### Table of outward shift of the neighbours, defect formation energy and maximum shift of a host atom for tin vacancies

For 13 tin vacancies, the table gives the outward shift of the neighbours, defect formation energy and maximum shift of a host atom as calculated with PBEsol in VASP.

| crystal | crystal structure | defect | mean outward shift of neighbours (Å) | defect formation energy (eV) | max. shift of a host atom (Å) |
|---|---|---|---|---|---|
| SiSn | Imm2 | Sn vacancy (site 1 of 3), cell of 29 atoms | −0.8 | 1.215 | 2.55 |
| Si2Sn3 | Cm | Sn vacancy (site 3 of 6), cell of 29 atoms | −0.6 | 1.842 | 2.15 |
| ZrSn2S6 | – | Sn vacancy, sheet, cell of 26 atoms | −0.4 | 3.047 | 2.11 |
| TiSn3S8 | R-3m | Sn vacancy, cell of 23 atoms | −0.2 | 1.918 | 0.87 |
| Sn2SO3 | R-3m | Sn vacancy (6-fold site), cell of 23 atoms | 0.4 | 9.834 | 0.40 |
| Li2SnN2 | P-3m1 | Sn vacancy, cell of 29 atoms | 0.2 | 6.796 | 0.36 |
| HfSn3O8 | C2/m | Sn vacancy (site 1 of 2), cell of 35 atoms | 0.1 | 12.601 | 0.25 |
| SnC | P6_3mc | Sn vacancy (site 2 of 2), cell of 31 atoms | 0.2 | 7.747 | 0.23 |
| GeSn3O8 | Cmmm | Sn vacancy (site 2 of 2), cell of 23 atoms | 0.1 | 11.715 | 0.16 |
| Sc2Ni2Sn | P4/mbm | Sn vacancy, cell of 29 atoms | 0.0 | 3.081 | 0.13 |
| Sn3PbO8 | Cmmm | Sn vacancy (site 1 of 2), cell of 23 atoms | 0.1 | 12.291 | 0.12 |
| SnP3 | R-3m | Sn vacancy, cell of 31 atoms | 0.0 | 1.176 | 0.07 |
| Ni3Sn | P6_3/mmc | Sn vacancy, cell of 23 atoms | −0.1 | 3.609 | 0.07 |

At 0.4 Å, the outward shift of the neighbours of the Sn vacancy in Sn2SO3 is the largest in the table. At −0.8 Å, that of the Sn vacancy in SiSn is the smallest. In most cases, a crystal with a larger outward shift of the neighbours also has a higher defect formation energy.

Not all crystals follow this. The Sn vacancy in SnP3 has a larger outward shift of the neighbours than the Sn vacancy in ZrSn2S6 (0.0 Å against −0.4 Å) but a lower defect formation energy (1.176 eV against 3.047 eV). The 4 crystals that contain oxygen have a mean outward shift of the neighbours of 0.2 Å, the others one of −0.2 Å.